For 18 point defects in crystals that contain antimony, the maximum shift of a host atom, outward shift of the neighbours and defect formation energy were calculated with PBEsol using VASP and are given below.

```
crystal     crystal structure                                                                      defect  max. shift of a host atom (Å)  mean outward shift of neighbours (Å)  defect formation energy (eV)
Mn2Cu2SbAs               P4mm                  Mn vacancy (next to 1 As, 4 Cu and 4 Sb), cell of 23 atoms                          0.072                                 -0.02                          -0.9
Al3Sb2As                 Imm2                                         As-on-Sb antisite, cell of 30 atoms                          0.155                                 -0.15                          -0.5
AlGaInSb3                P3m1                                         Al-on-Ga antisite, cell of 24 atoms                          0.016                                  0.01                           0.0
InAlSb2                 P-4m2  In-on-Al antisite, +1% biaxial strain in the (001) plane, cell of 32 atoms                          0.121                                  0.12                           0.0
Ga2SbAs                   R3m                                         Sb-on-As antisite, cell of 28 atoms                          0.151                                  0.14                           0.3
BaAg4Sb2                 R-3m                                 Ag vacancy (10-fold site), cell of 27 atoms                          0.161                                 -0.07                           0.4
GeSb2Te4                 R-3m                        Te vacancy (next to 3 Sb and 3 Te), cell of 27 atoms                          0.466                                 -0.13                           0.7
AlInSbN                   R3m                                                In vacancy, cell of 27 atoms                          0.517                                  0.51                           1.0
In5SbAs4                  R3m                           In-on-As antisite (site 1 of 4), cell of 30 atoms                          0.104                                  0.08                           1.8
In6SbAs2P3              P-4m2                                         In-on-As antisite, cell of 24 atoms                          0.136                                  0.12                           2.0
GaInSb2                   R3m                                                Ga vacancy, cell of 27 atoms                          0.643                                 -0.35                           2.0
In3SbAsP                   Pm                                  As vacancy (site 2 of 2), cell of 23 atoms                          1.023                                 -0.29                           2.0
In3SbAs2                   Cm                                  In vacancy (site 1 of 6), cell of 23 atoms                          2.203                                 -0.62                           2.1
Al5Sb2P3                I-4m2                                                Sb vacancy, cell of 29 atoms                          0.466                                 -0.38                           2.5
AlGa2Sb2P                P3m1                        Sb vacancy (next to 3 Al and 1 Ga), cell of 23 atoms                          0.472                                 -0.27                           2.6
Ga4SbAsP2                 I-4                                                Sb vacancy, cell of 31 atoms                          0.772                                 -0.25                           2.8
Al3SbAs2                 Imm2                                                Sb vacancy, cell of 29 atoms                          0.671                                 -0.29                           3.0
BaSb2O6                 P-31m                                                 O vacancy, cell of 26 atoms                          0.205                                 -0.05                           3.7
```

The defect formation energy ranges from -0.9 eV for the Mn vacancy in Mn2Cu2SbAs to 3.7 eV for the O vacancy in BaSb2O6. Crystals with a larger maximum shift of a host atom mostly have a higher defect formation energy as well. The As vacancy in In3SbAsP does not follow this tendency: its maximum shift of a host atom is larger than that of the O vacancy in BaSb2O6 (1.023 Å compared with 0.205 Å), yet its defect formation energy is lower (2.0 eV compared with 3.7 eV). With nearly equal maximum shift of a host atom, 0.466 Å for the Te vacancy in GeSb2Te4 and 0.472 Å for the Sb vacancy in AlGa2Sb2P, the two crystals still differ clearly in defect formation energy, 0.7 eV compared with 2.6 eV. A mean defect formation energy of 2.4 eV is found for the 5 crystals that contain phosphorus, against 1.0 eV for the remaining ones. The defects are neutral, and their energies refer to atoms exchanged with the pure elements.